**Calculated densities of states near the Fermi level of crystals of the WC type that contain molybdenum**

This table holds calculated densities of states near the Fermi level for 6 crystals of the WC type that contain molybdenum, obtained with PBE in FLEUR. The structures had been relaxed beforehand with PBEsol. The mean atomic mass followed directly from the chemical formula.

```
crystal,DOS within 0.2 eV of the Fermi level (states/eV per atom),mean atomic mass (u)
MoC,0.210,54.0
MoN,0.533,55.0
MoP,0.383,63.5
NiMo,0.950,77.3
RuMo,0.892,98.5
IrMo,0.763,144.1
```

At the top of the range in density of states near the Fermi level stood NiMo with 0.950 states/eV per atom, and at the bottom MoC with 0.210 states/eV per atom. Crystals with a higher density of states near the Fermi level mostly had a higher mean atomic mass as well. A counterexample was NiMo compared with IrMo. Its density of states near the Fermi level of 0.950 states/eV per atom exceeded the 0.763 states/eV per atom of IrMo, but its mean atomic mass of 77.3 u was lower than the 144.1 u of IrMo.